Point defects in crystals that contain boron: gap between filled and empty levels and maximum atomic spin moment

For each of 8 point defects in crystals that contain boron, the file records the gap between filled and empty levels and maximum atomic spin moment as calculated with LDA using CP2K 2026.2. Before these calculations, all geometries had been optimised using PBEsol.

| crystal | crystal structure | defect | gap between filled and empty levels (eV) | max. spin moment of an atom (μB) |
|---|---|---|---|---|
| FeBO3 | R-3c | B-on-Fe antisite, cell of 40 atoms | 0.79 | 4.018 |
| B3SbAsP | P3m1 | As vacancy, cell of 23 atoms | 0.44 | 0.767 |
| B3PN2 | Cm | O-doped, cell of 36 atoms | 0.27 | 0.701 |
| ScBO3 | R-3c | 12.5% Sn | 0.00 | 0.580 |
| Al3B5N8 | Cm | S-doped, cell of 32 atoms | 0.00 | 0.441 |
| Al3GaB2N6 | Cm | Pb-doped, cell of 36 atoms | 0.16 | 0.344 |
| B2SbAs | R3m | As vacancy, cell of 27 atoms | 0.00 | 0.334 |
| BN | – | Zn-doped, sheet, cell of 32 atoms | 0.00 | 0.221 |

Sorting the table by gap between filled and empty levels shows that the maximum atomic spin moment is mostly larger where the gap between filled and empty levels is larger, though not in every case. The trend does not hold for Pb-doped Al3GaB2N6 and ScBO3 with 12.5% Sn. Although Pb-doped Al3GaB2N6 has the larger gap between filled and empty levels of the two (0.16 eV versus 0.00 eV), its maximum atomic spin moment of 0.344 μB is smaller than that of ScBO3 with 12.5% Sn (0.580 μB).